Below are distance to the site's neighbours and maximum gap near the Fermi level of 8 point defects in crystals that contain indium, all computed with r2SCAN+D3(BJ)-ATM using the unnamed code.

| crystal | crystal structure | defect | mean distance to neighbours (Å) | max. gap near the Fermi level (eV) |
|---|---|---|---|---|
| Al5In2As4P3 | R3m | Te-doped, cell of 42 atoms | 2.71 | 1.4 |
| InCuTe2 | I-42d | Sb-doped, cell of 32 atoms | 2.64 | 0.4 |
| Sc7InN8 | C2/m | 6.25% C | 2.27 | 0.6 |
| Sc3InN4 | P4/mmm | Zn-doped, cell of 32 atoms | 2.26 | 0.5 |
| In6As5P | P3m1 | C-doped, cell of 48 atoms | 2.23 | 0.2 |
| InF3 | R-3c | 25% Sn | 2.09 | 4.2 |
| InAgO2 | R-3m | Ga-doped, cell of 28 atoms | 2.01 | 0.8 |
| InN | wurtzite | Nb-doped, cell of 36 atoms | 1.97 | 0.3 |

No clear link between the maximum gap near the Fermi level and the distance to the site's neighbours appears here. Te-doped Al5In2As4P3 shows the largest distance to the site's neighbours here (2.71 Å), while Nb-doped InN shows the smallest (1.97 Å).